Young's modulus and elastic constant C11 of crystals that contain arsenic

Using PBE in the unnamed code, we obtained the Young's modulus and elastic constant C11 of 9 crystals that contain arsenic. The table shows them.

| crystal | structure | Young's modulus (GPa) | C11 (GPa) |
|---|---|---|---|
| AlGa2As3 | I-4m2 | 100.1 | 124.3 |
| ZnGeAs2 | I-42d | 92.0 | 93.6 |
| Ge3As4 | P-43m | 71.4 | 78.2 |
| ZrAs2S6 | P4_2/m | 17.3 | 22.5 |
| LaAs | rock salt | 99.5 | 150.0 |
| CaLiAs | P-62m | 86.0 | 82.4 |
| Al2Ga3AsP4 | R3m | 117.8 | 147.8 |
| Al2Ga2Sb3As | R3m | 71.0 | 89.5 |
| Ge3Sn3As8 | R3 | 39.0 | 59.5 |

In most cases, a higher elastic constant C11 goes with a higher Young's modulus. LaAs and AlGa2As3 go against this trend. The elastic constant C11 of LaAs is higher (150.0 GPa against 124.3 GPa). Yet its Young's modulus is lower: 99.5 GPa against 100.1 GPa. For the 3 crystals that contain gallium, the Young's modulus averages 96.3 GPa. The remaining crystals average 67.5 GPa.